Results for point defects in crystals that contain nitrogen: gap between filled and empty levels and maximum atomic spin moment

Calculations with HSE06+D3(BJ) in the unnamed plane-wave code were made for 7 point defects in crystals that contain nitrogen, and the gap between filled and empty levels and maximum atomic spin moment obtained from them are listed below. The calculations started from structures that had already been relaxed with PBE.

\begin{tabular}{lrrrr}
\hline
crystal & crystal structure & defect & gap between filled and empty levels (eV) & max. spin moment of an atom (μB) \\
\hline
Al6As3P2N & P31m & Er-doped, cell of 36 atoms & 1.277 & 2.976 \\
Ge2SiN4 & Pm & Ge vacancy (site 1 of 4), cell of 41 atoms & 1.531 & 0.620 \\
ScGa2N3 & P6\_3mc & C-doped, cell of 48 atoms & 1.397 & 0.450 \\
YSc2In3N6 & Cm & In vacancy (site 2 of 3), cell of 23 atoms & 0.000 & 0.449 \\
Ti4SN4O & Cm & C-doped, cell of 30 atoms & 1.593 & 0.383 \\
TaNbAl2N4O2 & P1 & N vacancy (site 4 of 4), cell of 29 atoms & 1.518 & 0.234 \\
AlGa2N3 & P6\_3mc & N vacancy (next to 3 Al and 1 Ga), cell of 47 atoms & 0.000 & 0.029 \\
\hline
\end{tabular}

Across these crystals, the maximum atomic spin moment did not follow the gap between filled and empty levels in any recognisable way.